### Calculated elastic constant C12, minimum optical phonon frequency and Young's modulus of crystals of space group Im-3m

The table lists the elastic constant C12, minimum optical phonon frequency and Young's modulus of 13 crystals of space group Im-3m. All values were calculated with PET-OMat-S in UPET.

```
crystal	C12 (GPa)	min. optical phonon at Γ (cm⁻¹)	Young's modulus (GPa)
Li4Pt	22	-182.8	38
Hf4Pt7Ge6	150	-72.6	43
InNi4Ge3	116	-44.4	38
Zr4Ir7Ge6	136	-34.1	241
Mn7Co	129	14.3	93
NiAu4	104	29.0	76
Hf4Ni7Ge6	125	35.1	147
Zr4Ni7Ge6	118	50.4	161
Al4Ni3Rh	152	109.2	149
TiAl3Ni4	133	114.2	164
Ta3Mo5	159	134.5	208
Mn3Fe5	179	163.6	219
MnFe4Co3	157	167.9	232
```

The elastic constant C12 ranges from 22 GPa for Li4Pt to 179 GPa for Mn3Fe5. In most pairs of crystals, the one with the higher elastic constant C12 also has the higher Young's modulus.

Hf4Pt7Ge6 does not fit this pattern when set beside Zr4Ni7Ge6. Its elastic constant C12 is higher, 150 GPa against 118 GPa. Its Young's modulus is lower, 43 GPa against 161 GPa. A further exception involves Ta3Mo5 and Zr4Ir7Ge6. The elastic constant C12 is 159 GPa for Ta3Mo5 and 136 GPa for Zr4Ir7Ge6. So Ta3Mo5 has the higher elastic constant C12. Its Young's modulus of 208 GPa is nevertheless lower than the 241 GPa of Zr4Ir7Ge6. Split the table into the 3 crystals that contain manganese and the others. The mean elastic constant C12 is 155 GPa in the first group. It is 122 GPa in the second. Compare InNi4Ge3 with Zr4Ni7Ge6. Their elastic constants C12 nearly match, 116 GPa against 118 GPa. Their Young's moduli, 38 GPa and 161 GPa, are clearly apart. The phonon table lists imaginary frequencies as negative numbers. Each such entry shows that the structure is not stable in this form.